The following table reports calculated values of the work function and density of states near the Fermi level for 12 films that contain titanium, obtained at the PBEsol level in VASP.

```
crystal             crystal structure                     film  work function (eV)  DOS within 0.2 eV of the Fermi level (states/eV per atom)
Ti2O3(0001)                      R-3c                    7.0 Å               3.126                                                       1.22
Ti2Zn(001)                     I4/mmm                   21.4 Å               4.125                                                       1.18
TiW4(010)                        Fmmm                    9.0 Å               4.867                                                       0.88
Ti3Pd2Bi(101)                       –  12 Å, Bi at the surface               4.359                                                       0.80
Ti3Au4Hg2(001)                      –  13 Å, Hg at the surface               4.594                                                       0.72
TiVSi2Ge2(110)                   F222                   10.3 Å               4.187                                                       0.67
HfTiN(100)                       Cmmm                   10.4 Å               3.632                                                       0.66
TiNbN2(10-10)                   P-3m1                    7.6 Å               4.043                                                       0.57
ZrTiSi2(100)                   P2_1/m                   15.4 Å               3.601                                                       0.52
TiB2(11-20)                    P6/mmm                    6.0 Å               4.694                                                       0.45
Ti7Ru14Si5Sn2(110)                  –  15 Å, Sn at the surface               4.353                                                       0.41
Ti7C2N5(100)                     C2/m                    9.4 Å               3.092                                                       0.33
```

The work functions do not follow the densities of states near the Fermi level in any recognisable way across these crystals. The largest work function in the set belongs to TiW4(010) (4.867 eV), and the smallest to Ti7C2N5(100) (3.092 eV). Those 3 crystals in the table that contain nitrogen show a mean work function of 3.589 eV, the rest one of 4.212 eV.